Values of maximum atomic spin moment and band gap for a set of sheets that contain manganese

The table lists maximum atomic spin moment and band gap for 12 sheets that contain manganese. I calculated every value with PBE, running Quantum ESPRESSO.

```
crystal      max. spin moment of an atom (μB)  band gap (eV)
MnI2                                    4.471            1.2
La2MnTe2Se2                             4.449            0.9
MgMnCl4                                 4.379            2.0
MnBi2Te2Se2                             4.306            0.6
MnBi2Te2S2                              4.259            0.5
MnFeP2S6                                4.058            0.8
MnPTe3                                  3.988            0.0
Mn2SbPSe6                               3.708            0.0
Mn2SeS2                                 3.575            0.0
MnPtSe2S2                               2.934            0.4
MnPtSe3S                                2.933            0.4
MnPtSeS3                                2.883            0.6
```

Where the maximum atomic spin moment is larger, the band gap tends to be larger too. Compare MnPTe3 with MnPtSeS3. The maximum atomic spin moment of MnPTe3 is larger (3.988 μB against 2.883 μB), and still its band gap of 0.0 eV is smaller than that of MnPtSeS3, which is 0.6 eV. Mn2SbPSe6 and MnPtSe3S are another exception: Mn2SbPSe6 has the larger maximum atomic spin moment (3.708 μB against 2.933 μB), yet its band gap is smaller than that of MnPtSe3S (0.0 eV against 0.4 eV).